**Computed maximum zone-centre phonon frequency without LO shift and elastic constant C44 of crystals of space group P-6m2**

This table gives calculated values of the maximum zone-centre phonon frequency without LO shift and elastic constant C44 for 10 crystals of space group P-6m2. The calculations used SevenNet-l3i5 and were carried out in SevenNet. Unlike the other quantities, the mean atomic mass is determined by the formula alone and was not calculated.

| crystal | max. phonon at Γ, no LO shift (cm⁻¹) | mean atomic mass (u) | C44 (GPa) |
|---|---|---|---|
| TiMo2C3 | 727.87 | 46.0 | 91.40 |
| ZnCr4SnC2 | 658.85 | 52.0 | 39.06 |
| Nb3CN2 | 651.50 | 53.1 | 134.11 |
| MgCo4Ge | 367.23 | 55.4 | 29.02 |
| Sr2NiCuP2 | 260.63 | 59.9 | 30.19 |
| TiCo4Mo | 388.98 | 63.3 | 43.12 |
| Fe5Pd | 418.06 | 64.3 | 49.37 |
| Al2Co3Ru3 | 319.42 | 66.7 | 37.17 |
| Sr2NiCuAs2 | 186.68 | 74.6 | 26.24 |
| RbIn6Ag4 | 113.38 | 109.6 | 9.08 |

As a rule, though with some deviations, the crystals whose maximum zone-centre phonon frequency without LO shift is higher are also those whose elastic constant C44 is higher. One deviation concerns ZnCr4SnC2 and Fe5Pd. The maximum zone-centre phonon frequency without LO shift is higher for ZnCr4SnC2, at 658.85 cm⁻¹ against 418.06 cm⁻¹, but the elastic constant C44 of ZnCr4SnC2, 39.06 GPa, is lower than that of Fe5Pd, 49.37 GPa. Of all the entries, Nb3CN2 shows the highest elastic constant C44 (134.11 GPa), while RbIn6Ag4 shows the lowest elastic constant C44 (9.08 GPa). Taken as a group, the 3 crystals that contain carbon reach a mean elastic constant C44 of 88.19 GPa. The mean for the rest of the table is 32.03 GPa. With maximum zone-centre phonon frequencies without LO shift of 658.85 cm⁻¹ and 651.50 cm⁻¹, ZnCr4SnC2 and Nb3CN2 are nearly alike in this respect. Their elastic constants C44, however, are 39.06 GPa and 134.11 GPa respectively.